Calculation record: band gap and Young's modulus of crystals that contain yttrium

Calculations with PBEsol in the unnamed plane-wave code gave the band gap and Young's modulus of 13 crystals that contain yttrium, which the table reports.

```
crystal,band gap (eV),Young's modulus (GPa)
Y2GaN3 (P3m1),0.6,93
Y3InO (Pm-3m),0.0,133
Y2Sc5InN8 (P4/mmm),0.2,331
Y2InN3 (P-3m1),1.2,242
Y3AlN4 (Pm),1.7,111
YB6 (Pm-3m),0.0,210
Li2YSbTe3Se (Pm),0.9,50
YCd3 (Fm-3m),0.0,71
YScIn2N4 (R-3m),1.9,246
LaY2H6F3 (R-3m),1.7,77
Li2YSbTe4 (P2/m),0.8,53
NaY2CuS4 (Cmcm),0.8,81
Y2O3 (R-3c),4.4,169
```

Within this table, knowing the Young's modulus of a crystal does not indicate its band gap. The band gaps here come from PBEsol, which usually underestimates them compared with measurement. Not all of these crystals are necessarily possible to make. Calculations of this type cannot decide that, and some exist only on paper.